Calculations with AM05 in SIESTA 5.4.2 gave the formation energy, density and lattice parameter c listed here for 6 crystals of space group Pmn2_1 that contain silicon.

\begin{tabular}{lrrr}
\hline
crystal & formation energy (eV/atom) & density (g/cm³) & c (Å) \\
\hline
CoPtSi2 & -0.664 & 9.80 & 5.875 \\
PdPtSi2 & -0.661 & 10.14 & 6.012 \\
NiPtSi2 & -0.626 & 9.61 & 5.775 \\
HfPtSi2 & -0.730 & 11.75 & 5.232 \\
SiPbO4 & -1.487 & 7.51 & 4.445 \\
TiPtSi2 & -0.658 & 8.25 & 6.241 \\
\hline
\end{tabular}

Of all entries, the formation energy was highest for NiPtSi2 (-0.626 eV/atom) and lowest for SiPbO4 (-1.487 eV/atom). Where the formation energy was higher, the lattice parameter c was usually larger too. This did not hold for NiPtSi2 and PdPtSi2. NiPtSi2 had a higher formation energy (-0.626 eV/atom, against -0.661 eV/atom for PdPtSi2), and yet its lattice parameter c was smaller: 5.775 Å against 6.012 Å.